Films that contain tellurium: minimum direct gap and mean nearest-neighbour distance

Minimum direct gap and mean nearest-neighbour distance, calculated with PBEsol in Quantum ESPRESSO, for 12 films that contain tellurium. Values are below.

| crystal | crystal structure | film | minimum direct gap (eV) | mean nearest-neighbour distance (Å) |
|---|---|---|---|---|
| PbTe(001) | rock salt | 9.6 Å | 0.8 | 3.130 |
| HgTe(10-10) | P3_221 | 5.2 Å | 0.6 | 2.804 |
| Pb5TeS4(110) | I4/m | 13.4 Å | 0.9 | 2.770 |
| GeTe(11-20) | R3m | 4.2 Å | 0.6 | 2.759 |
| Sc2GeTe4(100) | I-4m2 | 5.8 Å | 1.1 | 2.757 |
| Cd3HgTe4(010) | Cm | 4.6 Å | 2.0 | 2.740 |
| Cd2Hg2Te3Se(11-20) | P3m1 | 11.3 Å | 0.8 | 2.721 |
| Sc2GeTe3Se(100) | Imm2 | 14.3 Å | 0.5 | 2.699 |
| Sb4Te3Se3(010) | C2/m | 8.3 Å | 0.7 | 2.676 |
| MgHg2Te2S(100) | Imm2 | 8.9 Å | 0.6 | 2.615 |
| Hg3Te2S(11-20) | P3m1 | 4.5 Å | 1.2 | 2.614 |
| Zn2TeSe(11-20) | R3m | 8.3 Å | 1.7 | 2.449 |

PbTe(001) has the largest mean nearest-neighbour distance in the table, 3.130 Å. Zn2TeSe(11-20) has the smallest, 2.449 Å. Checked mean nearest-neighbour distance against minimum direct gap. No clear relation in this set. Close in mean nearest-neighbour distance, not in minimum direct gap. Sc2GeTe4(100): 2.757 Å and 1.1 eV. Cd3HgTe4(010): 2.740 Å and 2.0 eV.